This table holds calculated values, not measured ones: the density of states near the Fermi level and maximum atomic spin moment of 7 point defects in crystals that contain manganese, obtained with PBE in CP2K. For the structures themselves I relied on a prior relaxation with PBEsol.

```
crystal,crystal structure,defect,DOS within 0.4 eV of the Fermi level (states/eV per atom),max. spin moment of an atom (μB)
LiMg6MnO8,P4/mmm,"O vacancy (next to 4 Mg and 2 Mn), cell of 31 atoms",0.03,4.0
MnB2,P6/mmm,"Fe-doped, cell of 24 atoms",0.26,2.5
TaMnAl10,P312,"Al vacancy (site 2 of 5), cell of 35 atoms",0.40,1.3
LiMnAs,P4/nmm,25% Sn,0.50,2.5
ScMnSi,P-62m,16.7% As,0.55,2.5
LaMn2Si2,I4/mmm,"25% Sb, −1.5% biaxial strain in the (001) plane",0.56,2.2
MnNi,CsCl type,25% Pt,0.66,3.9
```

As far as this table goes, the density of states near the Fermi level does not follow the maximum atomic spin moment in any recognisable way. The density of states near the Fermi level ranges from 0.03 states/eV per atom for the O vacancy in LiMg6MnO8 to 0.66 states/eV per atom for MnNi with 25% Pt.